The 15 crystals of space group P3m1 in the table below were treated with PET-MAD-S 1.6 in UPET, and their calculated elastic constant C13, density and elastic constant C11 are listed.

| crystal | C13 (GPa) | density (g/cm³) | C11 (GPa) |
|---|---|---|---|
| Na3Li3Sb2 | 1.60 | 2.82 | 41 |
| Al3AsP2 | 36.31 | 2.83 | 144 |
| ScAl2BSb4 | 37.73 | 4.44 | 72 |
| Al3In3Sb4As2 | 28.49 | 4.91 | 88 |
| MgZn2BeTe4 | 23.16 | 4.95 | 75 |
| Ga2In2SbAsP2 | 31.43 | 5.08 | 96 |
| Mg3ZnHg2Te6 | 25.68 | 5.39 | 53 |
| GaIn2SbAs2 | 30.48 | 5.52 | 89 |
| MgZn2Hg3S6 | 44.05 | 5.65 | 83 |
| AlGa3In2N6 | 97.42 | 6.06 | 294 |
| Zn2HgTe2S | 31.84 | 6.18 | 75 |
| ZrNbCN | 133.01 | 7.46 | 488 |
| ZrHfTiN3 | 154.70 | 8.93 | 392 |
| HfMoC | 129.33 | 11.40 | 381 |
| HfTa2CN2 | 177.52 | 14.30 | 381 |

- Crystals with a higher elastic constant C13 generally have a higher density as well.
- The comparison of Al3AsP2 with Mg3ZnHg2Te6 runs counter to this trend. Although Al3AsP2 has the higher elastic constant C13 of the two (36.31 GPa against 25.68 GPa), its density is lower (2.83 g/cm³ against 5.39 g/cm³).
- ScAl2BSb4 and GaIn2SbAs2 likewise run against the trend, since ScAl2BSb4 has the higher elastic constant C13 (37.73 GPa against 30.48 GPa) but a lower density (4.44 g/cm³ against 5.52 g/cm³).